Table of density and volume per atom for crystals that contain manganese

Listed are 9 crystals that contain manganese with their density and volume per atom, as calculated with PBE in VASP. The mean atomic mass is not a calculated result but follows from the chemical formula.

```
crystal	structure	density (g/cm³)	volume per atom (Å³)	mean atomic mass (u)
MnRhBi3	Cmmm	10.22	25.5	157
Mn3Cu	P-6m2	8.47	11.2	57
MnSn2	I4/mcm	8.18	19.8	97
MnSb	CsCl type	7.71	19.0	88
MnSn2	I4/mmm	7.38	21.9	97
MnFe2N2	P-3m1	7.32	8.8	39
MnF2	P6/mmm	4.62	11.1	31
MnO2	R-3m	4.01	12.0	29
MgMnSi2N4	P2_1	3.63	10.9	24
```

The volume per atom broadly follows the mean atomic mass: crystals whose mean atomic mass is higher mostly have a larger volume per atom. The tendency does not hold for MnFe2N2 and MnO2: the mean atomic mass of MnFe2N2 is higher (39 u against 29 u), while its volume per atom is smaller (8.8 Å³ against 12.0 Å³). Among these crystals the volume per atom is largest for MnRhBi3 (25.5 Å³) and smallest for MnFe2N2 (8.8 Å³).